# Computed lattice parameter b, maximum zone-centre phonon frequency without LO shift and lattice parameter a for crystals of space group Immm

Listed here are 18 crystals of space group Immm together with their lattice parameter b, maximum zone-centre phonon frequency without LO shift and lattice parameter a. All values were obtained from EAM calculations carried out in LAMMPS.

```
crystal    b (Å)  max. phonon at Γ, no LO shift (cm⁻¹)   a (Å)
Ni4Pd     3.5422                                   285  2.5713
Co4Pd     3.5552                                   284  2.5965
Ni5Pd2    3.5648                                   279  2.6063
Co2Cu3    3.5776                                   288  2.5326
Co2NiCu2  3.5796                                   292  2.5141
Ni2Pd     3.5994                                   244  2.6240
NiAg2     3.8822                                   187  2.8096
AlCu2Ag2  3.8916                                   264  2.7868
Pd3Pt2    3.9054                                   196  2.7397
AuPd2     3.9527                                   167  2.7998
Ag4Pt     4.0001                                   182  2.8102
AgAu2     4.0838                                   146  2.8514
CoMo3     4.4156                                   269  3.0762
ReW3      4.4211                                   199  3.0813
WMo3      4.4687                                   280  3.1578
TiMo3     4.5051                                   305  3.1554
AlMo3     4.5452                                   315  3.1219
Ta2WMo    4.5526                                   215  3.2212
```

Knowing the maximum zone-centre phonon frequency without LO shift of a crystal in this table gives little indication of its lattice parameter a.